So we have 7 crystals of space group P-42m that contain nitrogen. For each, the table shows the lattice parameter a and formation energy, calculated with SevenNet-0. The code was SevenNet 0.13.0.

```
crystal     a (Å)  formation energy (eV/atom)
ScAl2InN4  4.6541                     -1.0570
YAl2InN4   4.7465                     -0.9389
Al2GaInN4  4.5951                     -0.7776
Al2InBN4   4.4230                     -0.6893
ScGa2InN4  4.7400                     -0.6068
YGa2InN4   4.8393                     -0.5011
Al2InAsN4  4.6386                     -0.4395
```

Sort by the formation energy and look at the lattice parameter a. It jumps around. No clear relation. Which crystal has the largest lattice parameter a? That's YGa2InN4, at 4.8393 Å. The smallest belongs to Al2InBN4, at 4.4230 Å.